**Distance to the site's neighbours and change in volume per atom of point defects in crystals that contain tellurium**

Below are 14 point defects in crystals that contain tellurium with their distance to the site's neighbours and change in volume per atom, all computed with MACE-MPA-0 using MACE 0.3.16.

\begin{tabular}{lrrrr}
\hline
crystal & crystal structure & defect & mean distance to neighbours (Å) & change in volume (\%) \\
\hline
Bi2TeO2 & I4/mmm & 10\% Sb & 2.15 & -0.28 \\
Be4Te3Se & P-43m & As-doped, cell of 32 atoms & 2.23 & -1.21 \\
ZnTe & zinc blende & Ge-doped, cell of 32 atoms & 2.50 & -0.44 \\
Cd6Te2Se3S & P3m1 & 5.56\% Ga & 2.61 & -0.62 \\
Ga4SnSb2Te & I-42m & Se-doped, cell of 32 atoms & 2.64 & -1.08 \\
PbTe & rock salt & 12.5\% Re & 2.79 & -3.76 \\
CuBiTeO & P4/nmm & Mn-doped, cell of 32 atoms & 2.82 & 1.84 \\
ZnHgTeSe & R3m & Ga-doped, cell of 28 atoms & 2.87 & 1.73 \\
Mg4Te2SeS & Pm & Br-doped, cell of 32 atoms & 2.94 & 0.19 \\
Sn4Te3Se & C2/m & 12.5\% Al & 3.02 & 2.22 \\
MgZnCd4Te6 & Cm & Sb-doped, cell of 36 atoms & 3.07 & 1.15 \\
PdTe & NiAs type & 6.25\% Bi & 3.07 & 3.21 \\
LaTeCl & P4/nmm & 12.5\% Ba & 3.36 & 2.89 \\
K9Te3H2F & P-3m1 & Sb-doped, cell of 30 atoms & 3.75 & 1.52 \\
\hline
\end{tabular}

The change in volume per atom is largest for PdTe with 6.25% Bi (3.21 %) and smallest for PbTe with 12.5% Re (-3.76 %). Crystals with a larger distance to the site's neighbours tend to have a larger change in volume per atom. Not every pair fits. Although the distance to the site's neighbours of PbTe with 12.5% Re is larger than that of Bi2TeO2 with 10% Sb (2.79 Å, 2.15 Å), its change in volume per atom, -3.76 %, is smaller than the -0.28 % of Bi2TeO2 with 10% Sb. PbTe with 12.5% Re and Mn-doped CuBiTeO have nearly the same distance to the site's neighbours (2.79 Å and 2.82 Å) but clearly different changes in volume per atom (-3.76 % and 1.84 %).